## Table of density and Young's modulus for crystals of four elements

The table contains 18 crystals of four elements together with their density and Young's modulus, which were calculated with PET-OMat-S in UPET 0.3.1.

\begin{tabular}{lrrr}
\hline
crystal & structure & density (g/cm³) & Young's modulus (GPa) \\
\hline
TaCo4Ni2Mo & Amm2 & 11.1 & 283.99 \\
Zr2HfTiSi4 & Pm & 6.4 & 219.48 \\
Nb2IrWO8 & Cmm2 & 7.9 & 218.77 \\
CoNi2Cu2Rh & P3m1 & 9.5 & 207.59 \\
Fe2Ni3Pd2Ir & Pmm2 & 11.2 & 206.26 \\
HfNb2WO8 & C2/m & 7.4 & 202.21 \\
Ba2TaInO6 & P4/mmm & 7.4 & 196.21 \\
Zr3Co3SiGe2 & P-6 & 7.5 & 188.34 \\
Al3NiCuPt & Amm2 & 8.2 & 136.42 \\
Na2MgMn3O8 & R-3m & 3.8 & 124.80 \\
Ni2IrRuSi8 & P4/mmm & 6.1 & 122.15 \\
Be4CdSe3S2 & I-4m2 & 4.1 & 103.32 \\
AlGa3Sb2P2 & Cm & 4.5 & 88.33 \\
CrAl3Cd2S8 & R-3m & 3.7 & 81.10 \\
AlGa2Sb2P & I-4m2 & 4.5 & 80.65 \\
Zn6Te3Se2S & Pm & 5.2 & 63.19 \\
Ga3InBBi5 & R3m & 7.1 & 42.69 \\
ZnGaInTe4 & I-4 & 5.4 & 40.38 \\
\hline
\end{tabular}

TaCo4Ni2Mo had the highest Young's modulus of all the crystals, 283.99 GPa, whereas the Young's modulus of ZnGaInTe4 was the lowest, 40.38 GPa. I found that a higher density usually went together with a higher Young's modulus. This did not hold for Ga3InBBi5 and Na2MgMn3O8. The density of Ga3InBBi5 was higher, 7.1 g/cm³ against 3.8 g/cm³, yet its Young's modulus was lower, 42.69 GPa against 124.80 GPa. The mean Young's modulus was 63.01 GPa for the 4 crystals that contain gallium and 168.13 GPa for the remaining ones. These calculations did not show whether all of these crystals can actually be made, and some of them exist only on paper.